### Point defects in crystals that contain calcium, calculated maximum atomic spin moment and maximum gap near the Fermi level

Maximum atomic spin moment and maximum gap near the Fermi level were calculated for 14 point defects in crystals that contain calcium with PBEsol in Quantum ESPRESSO 7.5 and are collected below.

```
crystal     crystal structure                                                                defect  max. spin moment of an atom (μB)  max. gap near the Fermi level (eV)
CsCaF3       cubic perovskite                                          Cs vacancy, cell of 34 atoms                             0.056                                 7.1
Ca4Sb2Se                P-6m2                                                              12.5% Sn                             0.058                                 0.3
CaMg2I6                     –                     I vacancy (next to 3 Mg), sheet, cell of 26 atoms                             0.090                                 2.4
CaB2H8                 P4_2/m                                                              12.5% Zn                             0.119                                 2.0
CaSiO3                    P-1                                            In-doped, cell of 30 atoms                             0.122                                 3.9
CaWO4                  I4_1/a                                            Nb-doped, cell of 24 atoms                             0.128                                 3.8
CaHF             half-Heusler                                             Y-doped, cell of 24 atoms                             0.133                                 3.9
CaLi2GeSO3                 Cm                                            Sb-doped, cell of 32 atoms                             0.176                                 1.8
CaS                 rock salt                                                               12.5% P                             0.414                                 1.5
CaF2                 fluorite                                      F interstitial, cell of 25 atoms                             0.464                                 7.2
SrCaF4                   R-3m  Ag-doped, −1.5% biaxial strain in the (0001) plane, cell of 24 atoms                             0.538                                 4.7
Ca4Al6O13               I-43m                                                               3.85% N                             0.566                                 2.1
CaCl2                    Pnnm                                                               6.25% S                             0.661                                 3.8
SrCa3F8                 Pm-3m                                                               6.25% O                             0.825                                 5.2
```

Maximum atomic spin moment and maximum gap near the Fermi level show no consistent trend here. Of all entries, SrCa3F8 with 6.25% O has the largest maximum atomic spin moment and the Cs vacancy in CsCaF3 the smallest (0.825 μB and 0.056 μB).